## Defect formation energy and maximum shift of a host atom of point defects in crystals that contain arsenic

The table below holds 14 point defects in crystals that contain arsenic. Its columns give the defect formation energy and maximum shift of a host atom. The values come from calculations with PET-OMat-S in UPET.

| crystal | crystal structure | defect | defect formation energy (eV) | max. shift of a host atom (Å) |
|---|---|---|---|---|
| BaSrIn4As4 | P-3m1 | Li interstitial, cell of 31 atoms | -0.181 | 0.240 |
| In5As4P | R3m | As vacancy (site 3 of 4), cell of 29 atoms | 2.106 | 0.490 |
| Al2In3As2P3 | R3m | Al-on-In antisite (site 1 of 3), cell of 30 atoms | -0.696 | 0.178 |
| Al3Sb2As | P3m1 | Al interstitial, cell of 37 atoms | 2.008 | 0.119 |
| Al6Sb5As | Pm | As-on-Al antisite (site 2 of 6), cell of 24 atoms | 1.244 | 0.156 |
| InAs | wurtzite | In vacancy, cell of 35 atoms | 2.635 | 0.312 |
| Cu3AsS4 | P-43m | K interstitial, cell of 33 atoms | 1.009 | 1.550 |
| GaInAs2 | R3m | Ga-on-As antisite (next to 1 Ga and 3 In), cell of 28 atoms | 1.735 | 0.120 |
| FeAs2 | Pnnm | Li interstitial, cell of 25 atoms | 1.027 | 0.286 |
| Al2SbAs | R3m | H interstitial, cell of 29 atoms | 1.147 | 0.557 |
| AlGa2InAs4 | Pm | As vacancy (next to 2 Al, 1 Ga and 1 In), cell of 31 atoms | 2.633 | 0.926 |
| Ga2SbAs | P-4m2 | As-on-Ga antisite, cell of 32 atoms | 1.394 | 0.186 |
| GaIn2SbAs2 | P3m1 | As-on-Sb antisite, cell of 24 atoms | -0.420 | 0.164 |
| GaInAsP | P3m1 | Ga-on-As antisite (next to 3 Ga and 1 In), cell of 32 atoms | 1.762 | 0.035 |

The largest maximum shift of a host atom in the table is that of the K interstitial in Cu3AsS4. The smallest is that of the Ga-on-As antisite in GaInAsP. The defect formation energy and the maximum shift of a host atom show no clear relation in this table. The In vacancy in InAs and the As vacancy in AlGa2InAs4 are a useful pair. They share nearly the same defect formation energy (2.635 eV and 2.633 eV). Yet their maximum shift of a host atom is clearly different (0.312 Å and 0.926 Å).

Two conventions apply. The defects are neutral. Their energies refer to exchange of atoms with the pure elements.